This table collects calculated Fermi velocity and density of states near the Fermi level for 12 crystals with the rock-salt structure, obtained with WC as implemented in Elk 10.4.9. Structural relaxation preceded the calculations and was done with PBEsol. Unlike the other columns, the mean atomic mass follows from the formula alone and was not calculated.

```
crystal  mean Fermi velocity (×10⁵ m/s)  mean atomic mass (u)  DOS within 0.2 eV of the Fermi level (states/eV per atom)
HfN                                11.0                 96.25                                                        0.3
YO                                  8.8                 52.45                                                        0.4
InS                                 7.9                 73.44                                                        0.5
CuO                                 4.8                 39.77                                                        0.7
TaN                                 9.7                 97.48                                                        0.4
AlAs                                7.4                 50.95                                                        0.4
NbC                                 8.2                 52.46                                                        0.4
TiN                                 7.3                 30.94                                                        0.4
VN                                  4.5                 32.47                                                        0.8
ZrN                                10.4                 52.62                                                        0.3
BiTe                               12.2                168.29                                                        0.8
InSe                                8.8                 96.90                                                        0.5
```

Of all entries, BiTe has the highest Fermi velocity (12.2 ×10⁵ m/s) and VN the lowest (4.5 ×10⁵ m/s). In general, a higher Fermi velocity goes with a higher mean atomic mass in this table, though not in every case. Compared with InS, YO has the higher Fermi velocity (8.8 ×10⁵ m/s against 7.9 ×10⁵ m/s), but its mean atomic mass, 52.45 u, is lower than the 73.44 u of InS. Replacing one element by the next heavier member of its group raises the Fermi velocity each time: TiN 7.3 ×10⁵ m/s, ZrN 10.4 ×10⁵ m/s, HfN 11.0 ×10⁵ m/s.